### Maximum zone-centre phonon frequency without LO shift, Young's modulus and elastic constant C12 of crystals that contain carbon

The table below holds calculated values of maximum zone-centre phonon frequency without LO shift, Young's modulus and elastic constant C12 for 8 crystals that contain carbon. All of them come from SevenNet-0 runs in SevenNet 0.13.0.

```
crystal    structure  max. phonon at Γ, no LO shift (cm⁻¹)  Young's modulus (GPa)  C12 (GPa)
Zr4ZnGeC2      P-6m2                                   486                  114.5      86.07
Ta2W3C5        P-6m2                                   641                  312.1     255.52
ZrHfAsC       P4/mmm                                   294                  211.1     148.76
NbMoSiC        P-6m2                                   526                  155.9     193.39
ZrHfCO        P4/mmm                                   488                  282.3     234.98
NaAuC2N2         R-3                                  2182                   22.1      11.68
Ta5C6       P6_3/mcm                                   647                  284.5     190.14
Nb2CO          P-6m2                                   516                  198.1     154.45
```

Knowing the maximum zone-centre phonon frequency without LO shift tells us little about the elastic constant C12 here. The maximum zone-centre phonon frequency without LO shift ranges from 294 cm⁻¹ for ZrHfAsC to 2182 cm⁻¹ for NaAuC2N2.